Results for crystals that contain selenium: effective hole mass and minimum direct gap

For 6 crystals that contain selenium, the effective hole mass and minimum direct gap were calculated with LDA using GPAW 26.7.0. The results are given in the table below. Structural relaxation had been carried out beforehand with HSE06+D3, and those structures were used without change. The mean atomic mass was not calculated but followed directly from the formula of each crystal.

```
crystal,hole mass (mₑ),mean atomic mass (u),minimum direct gap (eV)
GaSe (P-6m2),0.25,74.35,0.8
Ga8Se5S3 (P3m1),0.34,65.55,0.9
AsSe2 (C2),0.52,77.62,1.2
Al2Se5 (C2/m),0.81,64.12,1.4
MoSe2 (R3m),1.02,84.63,1.6
H3SeC4 (P2_1/c),2.92,16.25,2.5
```

Sorting the crystals by minimum direct gap gave exactly the same order as sorting them by effective hole mass, without exception. Among these crystals, the effective hole mass reached its maximum of 2.92 mₑ for H3SeC4 and its minimum of 0.25 mₑ for GaSe.